## Maximum gap near the Fermi level and distance to the site's neighbours of point defects in crystals that contain tellurium

We calculated maximum gap near the Fermi level and distance to the site's neighbours for 9 point defects in crystals that contain tellurium with optB88-vdW. CP2K 2026.2 was used for all runs. The results are listed below.

| crystal | crystal structure | defect | max. gap near the Fermi level (eV) | mean distance to neighbours (Å) |
|---|---|---|---|---|
| CdPbTeS | R3m | Al-doped, cell of 28 atoms | 0.7 | 2.922 |
| MoTeSe | P-6m2 | 12.5% As, −0.75% biaxial strain in the (0001) plane | 0.4 | 2.557 |
| LaTeCl | Pnma | 25% Br | 1.0 | 3.591 |
| Cs2TeI6 | Fm-3m | Hf-doped, cell of 36 atoms | 0.9 | 2.865 |
| W2TeSe3 | P3m1 | 16.7% Cl | 0.3 | 2.634 |
| WTeSe | P-6m2 | Nb-doped, cell of 24 atoms | 0.2 | 2.804 |
| Sb4Te3S3 | – | Sn-doped, sheet, cell of 20 atoms | 0.6 | 2.980 |
| ZnTe | wurtzite | Pb-doped, cell of 36 atoms | 0.7 | 3.085 |
| As2Te3 | P-1 | Bi-doped, cell of 50 atoms | 0.5 | 3.059 |

Crystals with a larger maximum gap near the Fermi level mostly have a larger distance to the site's neighbours as well. Hf-doped Cs2TeI6 and Bi-doped As2Te3 go against this tendency. Hf-doped Cs2TeI6 has the larger maximum gap near the Fermi level of the two (0.9 eV against 0.5 eV). Yet its distance to the site's neighbours is smaller: 2.865 Å against 3.059 Å. MoTeSe with 12.5% As is another exception. It has the larger maximum gap near the Fermi level (0.4 eV against 0.2 eV for Nb-doped WTeSe), but its distance to the site's neighbours is smaller: 2.557 Å against 2.804 Å. Of the crystals listed, 3 contain selenium. Their mean maximum gap near the Fermi level is 0.3 eV, against 0.7 eV for the others.